# Calculated formation energy and extinction coefficient at 193 nm for crystals of space group I-42d

Here we look at 8 crystals of space group I-42d. For each one, the table gives the formation energy and extinction coefficient at 193 nm as calculated with PBEsol using VASP.

| crystal | formation energy (eV/atom) | extinction coefficient at 193 nm |
|---|---|---|
| ScAgS2 | -1.10 | 1.25 |
| AlAgSe2 | -0.57 | 2.06 |
| CuInS2 | -0.51 | 1.83 |
| CdSiAs2 | -0.09 | 2.43 |
| MgPbP2 | -0.07 | 2.34 |
| CuGeP2 | -0.05 | 2.43 |
| SiSnAs2 | 0.09 | 2.37 |
| GeSnP2 | 0.13 | 2.41 |

A quick scan shows that the formation energy ranges from -1.10 eV/atom for ScAgS2 up to 0.13 eV/atom for GeSnP2. As a general pattern, the extinction coefficient at 193 nm tends to be higher where the formation energy is higher. Some crystals may not follow it. Not every pair follows it. Compare SiSnAs2 and CdSiAs2: the formation energy of SiSnAs2 is 0.09 eV/atom, that of CdSiAs2 is -0.09 eV/atom, but for the extinction coefficient at 193 nm we find 2.37 for SiSnAs2 and 2.43 for CdSiAs2, so the extinction coefficient at 193 nm of SiSnAs2 is lower. Splitting the table into two groups helps. Those that contain phosphorus, 3 crystals in all, average 0.00 eV/atom in formation energy, compared with -0.44 eV/atom for the rest.